# Change in volume per atom and maximum gap near the Fermi level of nickel-doped crystals, calculated

The table below lists change in volume per atom and maximum gap near the Fermi level for 10 nickel-doped crystals. All values were calculated with PBEsol in the unnamed code.

```
crystal  crystal structure                      defect  change in volume (%)  max. gap near the Fermi level (eV)
MgGeAs2              I-42d  Ni-doped, cell of 32 atoms                  -1.5                                 0.3
CdSiP2               I-42d  Ni-doped, cell of 32 atoms                  -0.9                                 0.7
SiC                   P3m1  Ni-doped, cell of 70 atoms                   0.1                                 0.7
GeO2                  Pbcn  Ni-doped, cell of 24 atoms                  -0.8                                 0.9
ZnS                 P6_3mc  Ni-doped, cell of 36 atoms                  -0.8                                 1.1
LiNbO3                 R3c  Ni-doped, cell of 40 atoms                   0.0                                 1.1
MgSe           zinc blende  Ni-doped, cell of 54 atoms                  -1.0                                 1.3
AlN            zinc blende  Ni-doped, cell of 54 atoms                   0.1                                 1.4
LiTaO3                 R3c  Ni-doped, cell of 40 atoms                  -2.3                                 1.9
SiN2                  Pa-3  Ni-doped, cell of 48 atoms                   0.3                                 3.1
```

The change in volume per atom does not follow the maximum gap near the Fermi level in any clear way in this set. For crystals that contain silicon (3 of them), the average change in volume per atom is -0.2 %. For the others it is -0.9 %. Ni-doped SiN2 has the largest change in volume per atom in the table, at 0.3 %. Ni-doped LiTaO3 has the smallest, at -2.3 %.